# Crystals of space group P-3m1 and their elastic constant C33, formation energy and density

I calculated the elastic constant C33, formation energy and density of 10 crystals of space group P-3m1 with r2SCAN+rVV10, running the unnamed code, and set out the values in the table below. Unlike the other columns, the mean atomic mass requires no calculation of the kind described here, since it is fixed by the formula.

| crystal | mean atomic mass (u) | C33 (GPa) | formation energy (eV/atom) | density (g/cm³) |
|---|---|---|---|---|
| AlGaCu2O4 | 36.0 | 570.85 | -1.932 | 5.8 |
| ScAlCu2O4 | 32.9 | 498.94 | -2.403 | 4.9 |
| AlInCu2O4 | 41.6 | 478.23 | -1.735 | 5.9 |
| YGa2N3 | 45.1 | 425.70 | -0.717 | 6.8 |
| YSc2N3 | 36.8 | 415.02 | -2.147 | 4.9 |
| YIn2N3 | 60.1 | 335.21 | -0.695 | 7.6 |
| Sc4GeTe7 | 95.5 | 45.01 | -1.156 | 5.4 |
| VCrTe4 | 102.2 | 44.10 | -0.397 | 6.6 |
| SnPb2I6 | 143.8 | 19.41 | -0.937 | 5.7 |
| CaPb3I8 | 139.7 | 18.54 | -1.287 | 5.5 |

No crystal in the table exceeds AlGaCu2O4 in elastic constant C33 (570.85 GPa), and none falls below CaPb3I8 (18.54 GPa). On the whole, crystals with a higher mean atomic mass have a lower elastic constant C33, although there are exceptions. I note an exception in AlGaCu2O4 and ScAlCu2O4. Although AlGaCu2O4 has a higher mean atomic mass (36.0 u) than ScAlCu2O4 (32.9 u), its elastic constant C33 of 570.85 GPa is higher than the 498.94 GPa found for ScAlCu2O4. Averaged over the 3 crystals that contain oxygen, the elastic constant C33 is 516.01 GPa. For the remaining crystals the mean is 186.14 GPa.